For each of 14 films with (110) faces, the table shows the ionisation energy and mean nearest-neighbour distance. These figures were computed with PBEsol, using VASP.

```
crystal         crystal structure                    film  ionisation energy (eV)  mean nearest-neighbour distance (Å)
Pb3TeSe2(110)                P2/m                   3.8 Å                    4.26                                2.815
CsI(110)                CsCl type                  15.9 Å                    4.96                                3.874
CdO(110)              zinc blende                   5.4 Å                    5.63                                2.114
LaSO(110)                    Cmce                   8.0 Å                    3.65                                2.191
PbTe(110)               rock salt                  11.4 Å                    4.55                                3.119
BSi2As(110)                 I-42d                   3.6 Å                    4.83                                2.003
EuS(110)                rock salt                   4.0 Å                    2.42                                2.715
SnSe(110)                       –  8 Å, Se at the surface                    4.56                                2.772
MgSnAs2(110)                I-42d                  10.8 Å                    5.18                                2.586
CsCl(110)               CsCl type                  11.5 Å                    5.44                                3.475
SiO2(110)                  rutile                  11.8 Å                    8.00                                1.732
AlN(110)                rock salt                  21.5 Å                    4.58                                1.991
BC2N(110)                  P222_1                   7.7 Å                    5.33                                1.441
La2YCu3O6(110)               C2/m                  10.8 Å                    3.87                                1.909
```

At one end of the ionisation energy column stands SiO2(110) with 8.00 eV. At the other end stands EuS(110) with 2.42 eV. The ionisation energy does not follow the mean nearest-neighbour distance in any consistent way here.